# Work function and density of states near the Fermi level for films that contain palladium: calculated values

Here we have 7 films that contain palladium. Their work function and density of states near the Fermi level were computed with PBEsol, using CP2K. The structures used here had already been relaxed with r2SCAN.

| crystal | crystal structure | film | work function (eV) | DOS within 0.2 eV of the Fermi level (states/eV per atom) |
|---|---|---|---|---|
| Ba2PdO3(001) | Immm | 19.8 Å | 2.26 | 0.158 |
| PdRuSiGe(100) | P2_1 | 14.4 Å | 4.42 | 0.295 |
| NiPdSi2(110) | Pmm2 | 6.8 Å | 4.96 | 0.316 |
| AuPd2Te6(11-20) | P-31m | 14.2 Å | 4.53 | 0.359 |
| Ag2Pd3Sn(010) | C2/m | 8.3 Å | 4.71 | 0.443 |
| Ag3Pd(11-20) | P-6m2 | 7.0 Å | 4.50 | 0.467 |
| MgPd2Pt5(100) | I4/mmm | 5.8 Å | 5.33 | 1.438 |

The work function runs from 2.26 eV for Ba2PdO3(001) up to 5.33 eV for MgPd2Pt5(100). The density of states near the Fermi level and the work function tend to go up together: where the density of states near the Fermi level is higher, the work function is mostly larger as well. Look at Ag3Pd(11-20) and NiPdSi2(110) to see that the rule is not strict: Ag3Pd(11-20) has a higher density of states near the Fermi level (0.467 states/eV per atom against 0.316 states/eV per atom), but a smaller work function (4.50 eV against 4.96 eV).